Here you will find calculated values of the band gap, density and effective hole mass for 10 crystals of space group Imm2. The calculations were done with PBEsol in VASP 6.6.1. As a rule, PBEsol gives band gaps that lie below the measured ones.

| crystal | band gap (eV) | density (g/cm³) | hole mass (mₑ) |
|---|---|---|---|
| Be8S7O | 2.6 | 2.364 | 0.725 |
| Zn2CdSnO4 | 0.7 | 5.556 | 0.390 |
| Al2In3As5 | 0.4 | 4.953 | 0.082 |
| Zn7Se6S | 1.3 | 5.212 | 0.243 |
| AlGa4In2P7 | 1.2 | 4.136 | 0.239 |
| BeCd4Te3Se2 | 0.7 | 5.681 | 0.184 |
| Zn7SeS6 | 1.8 | 4.397 | 0.397 |
| Al3BiAs2 | 0.6 | 4.760 | 0.350 |
| Sc2Ga3Sb5 | 0.4 | 4.828 | 0.901 |
| BaSrCdO3 | 0.7 | 6.107 | 1.338 |

In this table, the band gap and the effective hole mass show no clear relation to each other. BaSrCdO3 has the largest effective hole mass in this set, 1.338 mₑ, while Al2In3As5 has the smallest, 0.082 mₑ. If the table is split into the 3 crystals that contain oxygen and the rest, the mean effective hole mass is 0.818 mₑ for the first group and 0.342 mₑ for the second.